Films that contain hydrogen: ionisation energy, minimum direct gap and electron affinity

Here we have 13 films that contain hydrogen, and for each one the ionisation energy, minimum direct gap and electron affinity were calculated with r2SCAN, using GPAW 26.7.0.

| crystal | crystal structure | film | ionisation energy (eV) | minimum direct gap (eV) | electron affinity (eV) |
|---|---|---|---|---|---|
| KHF2(100) | I4/mcm | 10.9 Å | 8.7 | 7.816 | 0.851 |
| MgH2(001) | rutile | 9.0 Å | 5.7 | 4.749 | 1.656 |
| SrHBr(100) | P4/nmm | 8.4 Å | 5.7 | 4.460 | 1.191 |
| NaH(001) | rock salt | 14.3 Å | 4.4 | 4.412 | 0.621 |
| H4BrN(110) | P-43m | 14.0 Å | 5.8 | 4.396 | 1.445 |
| Li2HCl(11-20) | R-3m | 15.0 Å | 5.8 | 4.380 | 1.463 |
| Ca3H2I4(100) | I4/mmm | 8.9 Å | 6.6 | 3.766 | 2.849 |
| BaH2(100) | Pnma | 13.3 Å | 5.0 | 3.487 | 1.748 |
| PbHBrO(100) | Pnma | 3.6 Å | 6.2 | 3.321 | 3.137 |
| SrCaOsH6(110) | F-43m | 10.4 Å | 4.1 | 2.312 | 1.739 |
| InHO2(100) | Pmn2_1 | 10.0 Å | 6.7 | 2.229 | 4.537 |
| SrH2(110) | fluorite | 8.3 Å | 3.6 | 2.067 | 1.553 |
| CaGaGeH(11-20) | P3m1 | 10.4 Å | 4.3 | 0.884 | 3.600 |

Of all the crystals here, the electron affinity is largest for InHO2(100) (4.537 eV) and smallest for NaH(001) (0.621 eV). Looking across the table, a larger minimum direct gap tends to come with a smaller electron affinity. An exception is Ca3H2I4(100): its minimum direct gap is larger than that of SrH2(110) (3.766 eV against 2.067 eV), yet its electron affinity is larger (2.849 eV against 1.553 eV).